The table below lists the volume per atom and net spin moment per atom of 6 crystals that contain mercury, all calculated with LDA in VASP 6.6.1.

| crystal | structure | volume per atom (Å³) | net moment per atom (μB) |
|---|---|---|---|
| FeHgPd2O4 | C2/m | 12.44 | 0.196 |
| TmHg | CsCl type | 23.60 | 0.608 |
| Tm4CdHgS8 | F-43m | 23.34 | 0.534 |
| MnHgTeSe | R-3m | 21.69 | 0.583 |
| Tm4MgHgS8 | F-43m | 23.08 | 0.540 |
| MnHg | CsCl type | 16.01 | 0.000 |

One trend stands out: when the net spin moment per atom is larger, the volume per atom is in most cases larger too. Exceptions do occur, such as MnHgTeSe compared with Tm4CdHgS8. With 0.583 μB against 0.534 μB, MnHgTeSe has the larger net spin moment per atom, but its volume per atom (21.69 Å³) is smaller than that of Tm4CdHgS8 (23.34 Å³).